Point defects in crystals that contain tantalum compared by outward shift of the neighbours, maximum shift of a host atom and defect formation energy

The table lists the outward shift of the neighbours, maximum shift of a host atom and defect formation energy of 19 point defects in crystals that contain tantalum, calculated with MACE-MPA-0 in MACE.

| crystal | crystal structure | defect | mean outward shift of neighbours (Å) | max. shift of a host atom (Å) | defect formation energy (eV) |
|---|---|---|---|---|---|
| LiTaO3 | R3c | Li-on-Ta antisite, cell of 40 atoms | 0.2 | 0.4 | 12.6 |
| TaVBe2B2 | P-6m2 | Ta-on-Be antisite, cell of 24 atoms | 0.1 | 0.3 | 6.8 |
| SrTaNO2 | C2/m | O vacancy (site 4 of 4), cell of 39 atoms | 0.0 | 0.2 | 5.8 |
| ScTaO4 | I4_1md | O vacancy (next to 2 Sc and 1 Ta), cell of 35 atoms | 0.3 | 0.3 | 5.2 |
| Ba2TaBiO6 | R-3 | O vacancy, cell of 39 atoms | 0.0 | 0.5 | 4.5 |
| TaWMo2 | Heusler | Mo vacancy, cell of 31 atoms | 0.0 | 0.0 | 3.5 |
| Ta4C3 | R3m | Ta vacancy (site 1 of 4), cell of 27 atoms | 0.1 | 0.1 | 3.2 |
| Ta7Nb9 | Pm-3m | Ta vacancy (site 3 of 3), cell of 31 atoms | −0.1 | 0.1 | 2.6 |
| TaNbW2C4 | P3m1 | W vacancy (site 1 of 2), cell of 31 atoms | 0.0 | 0.3 | 2.6 |
| Ta2W2CN | P2/m | W vacancy, cell of 23 atoms | 0.0 | 0.1 | 2.3 |
| HfTaSi2 | P4/mmm | Si vacancy (next to 4 Hf and 2 Ta), cell of 31 atoms | 0.0 | 0.1 | 1.5 |
| TaN | WC type | N vacancy, cell of 35 atoms | 0.0 | 0.0 | 1.5 |
| TaSiC2 | P3m1 | C vacancy (next to 4 Ta), cell of 31 atoms | −0.1 | 0.2 | 0.7 |
| TaNbSi2C4 | P3m1 | Nb-on-Si antisite (site 1 of 2), cell of 32 atoms | 0.2 | 0.2 | 0.6 |
| CaTaO3 | cubic perovskite | Ca vacancy, cell of 39 atoms | 0.1 | 0.1 | 0.2 |
| TaNbMo2 | I4/mmm | Mo-on-Ta antisite, −3% biaxial strain in the (001) plane, cell of 32 atoms | 0.0 | 0.0 | 0.0 |
| TiTaSi4 | F222 | Ti-on-Ta antisite, cell of 36 atoms | 0.0 | 0.0 | −0.3 |
| TaB2 | P6/mmm | B vacancy, cell of 23 atoms | 0.0 | 0.1 | −0.7 |
| Ti2TaNbC4 | R3m | Ti-on-Nb antisite, cell of 32 atoms | 0.0 | 0.0 | −0.8 |

- The defect formation energy ranges from −0.8 eV for the Ti-on-Nb antisite in Ti2TaNbC4 to 12.6 eV for the Li-on-Ta antisite in LiTaO3.
- Broadly, defect formation energy and maximum shift of a host atom rise together, so a higher defect formation energy usually means a larger maximum shift of a host atom.
- The trend fails for the Mo vacancy in TaWMo2 against the Nb-on-Si antisite in TaNbSi2C4. With the higher defect formation energy (3.5 eV against 0.6 eV), the Mo vacancy in TaWMo2 has the smaller maximum shift of a host atom (0.0 Å against 0.2 Å).
- For the 5 crystals that contain oxygen, the defect formation energy averages 5.7 eV. For the others it averages 1.7 eV.

The defects are neutral, and their energies are for atoms exchanged with the pure elements.